Using GPAW with local orbitals and the PBEsol method, we computed the band gap, effective hole mass and effective electron mass for 15 crystals that contain tin, and the table gathers them in one place. Before these calculations, each structure was relaxed with another method, r2SCAN. Unlike the other columns, the mean atomic mass requires no calculation of the crystal. The formula alone fixes it.

```
crystal            band gap (eV)  hole mass (mₑ)  electron mass (mₑ)  mean atomic mass (u)
Be2SiSnSbAs3 (P1)            0.3             0.2                0.27                    64
AlAgSnTe4 (I-4)              0.7             0.2                0.39                   109
TiGeSn2Se4S4 (C2)            1.0             0.8                0.81                    67
TiSnO3 (I4/m)                1.2             0.7                0.98                    43
ZrGeSn2Se4S4 (C2)            1.2             1.3                0.75                    70
SiGeSn2Se4S4 (C2)            1.7             0.8                0.34                    65
Si3SnSe7S (P1)               1.8             1.2                1.16                    66
Li2MgSnSe3S (Pc)             2.0             0.6                0.31                    53
Li2MgSnSe2S2 (Pc)            2.1             0.6                0.33                    47
Zr2SiSnO8 (Imm2)             2.2             1.8                0.44                    38
Hf2SiSnO8 (Imm2)             2.4             1.8                0.37                    53
ZrHfSn2O8 (P-1)              2.4             1.8                0.39                    53
ZrHfSn2O8 (P2_1)             2.4             1.8                0.39                    53
Si2SnCO8 (C2)                3.0             3.1                0.64                    26
Si2GeSnO8 (C2)               3.4             3.1                0.63                    31
```

The band gap and the effective hole mass are broadly linked, in that crystals with a larger band gap mostly show a larger effective hole mass. The tendency does not hold everywhere. Compared with ZrGeSn2Se4S4, Li2MgSnSe2S2 has a larger band gap (2.1 eV against 1.2 eV) but a smaller effective hole mass (0.6 mₑ against 1.3 mₑ). The band gap ranges from 0.3 eV for Be2SiSnSbAs3 up to 3.4 eV for Si2GeSnO8. The 7 crystals that contain oxygen have a mean band gap of 2.4 eV, while the rest average 1.4 eV. It is well known that PBEsol tends to give band gaps below the measured values.